We calculated the surface energy and mean nearest-neighbour distance of 10 films with (11-20) faces with MEAM, using LAMMPS. The results are shown in the table below.

```
crystal,crystal structure,film,surface energy (J/m²),mean nearest-neighbour distance (Å)
CoCu(11-20),R-3m,4.9 Å,1.677,2.423
CuPt(11-20),R-3m,9.5 Å,1.953,2.566
Al2Ni(11-20),CdI2 type,5.6 Å,1.234,2.449
TiAl(11-20),WC type,7.2 Å,1.774,2.745
Zr(11-20),hcp,8.1 Å,2.380,3.028
Al3Ni(11-20),R-3m,4.3 Å,1.070,2.544
Rh(11-20),hcp,8.2 Å,2.890,2.666
NiCu(11-20),R-3m,5.0 Å,1.645,2.431
FePt(11-20),R-3m,8.1 Å,2.621,2.579
Pt(11-20),hcp,4.1 Å,2.002,2.592
```

Comparing any two crystals in the table, the one with the higher surface energy will usually have the larger mean nearest-neighbour distance too. This is a general pattern rather than a rule without exceptions. One exception is given by CoCu(11-20) and Al3Ni(11-20), with values of surface energy of 1.677 J/m² and 1.070 J/m² and values of mean nearest-neighbour distance of 2.423 Å and 2.544 Å. Here the crystal with the higher surface energy, CoCu(11-20), has the smaller mean nearest-neighbour distance. The crystal with the highest surface energy is Rh(11-20) (2.890 J/m²), and the one with the lowest surface energy is Al3Ni(11-20) (1.070 J/m²).